The table lists formation energy and volume per atom for 12 crystals of three elements. All values were calculated with r2SCAN in the unnamed code.

| crystal | formation energy (eV/atom) | volume per atom (Å³) |
|---|---|---|
| BaZnO2 (Cmcm) | -2.26 | 15.5 |
| NaLiCl2 (R-3m) | -2.07 | 19.3 |
| La2PN (R-3m) | -1.55 | 22.9 |
| V3Al3N8 (P-6) | -1.06 | 12.4 |
| ScTaC2 (R-3m) | -0.89 | 11.7 |
| CePdSn (half-Heusler) | -0.84 | 24.9 |
| Cr2WP3 (P-6m2) | -0.40 | 12.9 |
| LaAl2Sb2 (P-3m1) | -0.40 | 27.2 |
| Ti2CuIr (P2_1/m) | -0.40 | 14.8 |
| Pt5Si3Ge2 (C2/m) | -0.37 | 16.4 |
| GaAg6Sb (Pmm2) | 0.04 | 18.2 |
| Ge2Sn3C (P3m1) | 0.48 | 24.4 |

For the volume per atom, ScTaC2 marks the low end of the table and LaAl2Sb2 the high end. Between the volume per atom and the formation energy, this table shows no clear connection.